The table below lists the estimated Vickers hardness and formation energy of 6 crystals that contain indium, as calculated with r2SCAN in the unnamed code. No statement on whether all of these crystals can be made follows from calculations of this kind, and some of them exist only on paper.

| crystal | structure | estimated Vickers hardness (GPa) | formation energy (eV/atom) |
|---|---|---|---|
| In3Sb2P | I-4m2 | 3.62 | -0.225 |
| GaIn3Sb2P2 | Cmm2 | 4.48 | -0.255 |
| GaIn3Sb2As2 | Fmm2 | 4.14 | -0.291 |
| GaInAs2 | R3m | 5.35 | -0.392 |
| AlGa3In2N6 | P3m1 | 12.81 | -0.532 |
| Al5InP6 | Pmm2 | 7.29 | -0.679 |

For most entries, a higher estimated Vickers hardness is accompanied by a lower formation energy. This does not hold for GaIn3Sb2P2 and GaIn3Sb2As2. The estimated Vickers hardness of GaIn3Sb2P2 is higher (4.48 GPa against 4.14 GPa), but its formation energy is higher (-0.255 eV/atom against -0.291 eV/atom). Averaged over the 3 crystals that contain antimony, the formation energy is -0.257 eV/atom, and averaged over the others, -0.534 eV/atom.